Summary of mean nearest-neighbour distance and formation energy across crystals that contain copper

The table lists mean nearest-neighbour distance and formation energy for 8 crystals that contain copper, calculated with PBEsol in GPAW. The atomic mass column is taken from the formula and was not calculated.

```
crystal             mean atomic mass (u)  mean nearest-neighbour distance (Å)  formation energy (eV/atom)
NaVCuO4 (Cmcm)                        29                                1.814                      -1.706
BaCu2O2 (I4_1/amd)                    59                                1.991                      -1.327
ZnCuO2 (P4/mmm)                       40                                2.110                      -0.904
In2CuS4 (spinel)                      60                                2.369                      -0.466
Ga2CuAuSe4 (I-4)                      89                                2.432                      -0.378
ZnCu (Pmma)                           64                                2.532                      -0.109
Cu3Ge (P-6m2)                         66                                2.547                       0.121
In3Cu (P6_3/mmc)                     102                                2.825                       0.153
```

Every crystal holds the same rank in mean nearest-neighbour distance as in formation energy.